Calculated density, mean nearest-neighbour distance and minimum direct gap for crystals that contain aluminium

Here we compare density, mean nearest-neighbour distance and minimum direct gap for 21 crystals that contain aluminium. The values come from calculations with LAK, run in VASP.

```
crystal             density (g/cm³)  mean nearest-neighbour distance (Å)  minimum direct gap (eV)
AlN (rock salt)                 4.1                                 2.02                    6.951
AlHO2 (Pa-3)                    3.7                                 1.38                    6.659
La2LuAlO6 (C2/m)                7.3                                 2.05                    4.499
MgHfAl2O6 (P4/mmm)              6.1                                 1.95                    3.733
La2YAlO6 (Fm-3m)                6.1                                 2.11                    3.360
AlAs (wurtzite)                 3.6                                 2.48                    2.492
TaAlO4 (Cmmm)                   7.2                                 1.95                    2.491
AlInP2 (Pmn2_1)                 3.6                                 2.42                    2.236
Al2GaAs3 (P3m1)                 4.1                                 2.48                    1.798
GaAlP2 (R3m)                    3.1                                 2.31                    1.675
Sc2AlInN4 (Cmmm)                5.3                                 2.19                    1.578
AlSb (wurtzite)                 4.0                                 2.71                    1.445
Al3BAs2P2 (Pm)                  3.2                                 2.24                    1.361
Al4SbP3 (Cm)                    2.9                                 2.41                    1.351
Al2SbAs (P-4m2)                 3.9                                 2.57                    1.319
GaAlAs2 (R3m)                   4.2                                 2.49                    1.269
AlBP2 (Pmn2_1)                  2.6                                 2.09                    1.259
Al2SbP (P-4m2)                  3.4                                 2.50                    1.246
Al2GaInSe6 (R3)                 5.2                                 2.57                    0.949
AlGa6Sb7 (Imm2)                 5.0                                 2.71                    0.363
AlIn4Sb5 (R3m)                  5.0                                 2.84                    0.169
```

Compare the two ends. AlN shows the largest minimum direct gap, 6.951 eV. AlIn4Sb5 shows the smallest minimum direct gap, 0.169 eV. There is a tendency here. Crystals with a larger minimum direct gap mostly show a smaller mean nearest-neighbour distance. AlAs goes against this. Its minimum direct gap is larger than that of AlBP2, 2.492 eV against 1.259 eV. Yet its mean nearest-neighbour distance is larger: 2.48 Å against 2.09 Å. Split the table in two. The 5 crystals that contain oxygen average 4.148 eV in minimum direct gap, the others 1.716 eV.